The table below lists the work function and maximum atomic spin moment of 8 films with (001) faces. All values were calculated with PBEsol in VASP 6.6.1. For the relaxation of the crystal structures, PBE was used, a different method from the one behind these values.

| crystal | crystal structure | film | work function (eV) | max. spin moment of an atom (μB) |
|---|---|---|---|---|
| Cr3AsP2(001) | – | 9 Å, As at the surface | 4.892 | 1.72 |
| MnSi(001) | P2_13 | 9.0 Å | 4.339 | 2.77 |
| Mn2As(001) | P4/nmm | 12.6 Å | 3.649 | 3.38 |
| VO2(001) | rutile | 5.7 Å | 4.935 | 1.13 |
| MnP(001) | Pnma | 8.8 Å | 4.997 | 2.33 |
| Fe(001) | bcc | 8.5 Å | 3.996 | 2.96 |
| Ni(001) | fcc | 15.8 Å | 5.012 | 0.73 |
| Cr5Co2(001) | – | 10 Å, Co at the surface | 4.464 | 1.05 |

Of the crystals in the table, Mn2As(001) has the largest maximum atomic spin moment, at 3.38 μB, and Ni(001) has the smallest maximum atomic spin moment, at 0.73 μB. The maximum atomic spin moment and the work function tend to move in opposite directions, so a larger maximum atomic spin moment usually comes with a smaller work function. MnP(001) and Cr5Co2(001) go against this tendency. MnP(001) has the larger maximum atomic spin moment of the two (2.33 μB against 1.05 μB), but its work function (4.997 eV) is larger than that of Cr5Co2(001) (4.464 eV). Taking only the 3 crystals that contain manganese, the mean maximum atomic spin moment comes out as 2.83 μB, compared with 1.52 μB for the remaining ones.